**Films that contain hafnium and their minimum direct gap, ionisation energy and electron affinity**

Listed here are 12 films that contain hafnium with their minimum direct gap, ionisation energy and electron affinity, calculated with HSE06@PBE in GPAW. The crystal structures had been relaxed beforehand with PBE.

```
crystal         crystal structure                     film  minimum direct gap (eV)  ionisation energy (eV)  electron affinity (eV)
ZrHfO4(001)                P2_1/c                    5.4 Å                     5.23                     7.9                     2.7
ZrHf3O8(010)                 Cmmm                   10.4 Å                     4.73                     8.2                     3.6
HfSiO4(010)                  Cmmm                   13.1 Å                     3.49                     8.5                     5.0
ZrHfSeO3(010)                   –  10 Å, Se at the surface                     3.44                     7.0                     3.9
HfNF(001)                     P-1                   15.9 Å                     3.33                     6.1                     2.9
HfSn3O8(010)                 Cmmm                   10.3 Å                     2.81                     8.5                     5.7
Hf2S3O(001)                  P2_1                   19.7 Å                     2.70                     5.7                     3.3
HfGeO4(010)                  Cmmm                   10.0 Å                     2.59                     8.3                     5.7
HfSnS4(110)                  Imma                   10.4 Å                     1.89                     6.9                     5.0
HfSiC2(11-20)              P6_3mc                    8.3 Å                     1.88                     4.2                     2.4
SrHfCO(11-20)                 R3m                    3.4 Å                     1.43                     3.3                     2.0
HfZnSb2(11-20)                R3m                    4.5 Å                     1.33                     5.3                     4.1
```

The ionisation energy tends to be higher in crystals whose electron affinity is larger. For HfZnSb2(11-20) and ZrHfO4(001) the order is not as expected. HfZnSb2(11-20) has a larger electron affinity (4.1 eV against 2.7 eV) and a lower ionisation energy (5.3 eV against 7.9 eV). HfSnS4(110) and ZrHf3O8(010) likewise depart from the trend. Of the two, HfSnS4(110) has the larger electron affinity (5.0 eV and 3.6 eV). The ionisation energy of HfSnS4(110) (6.9 eV) is nonetheless lower than that of ZrHf3O8(010) (8.2 eV).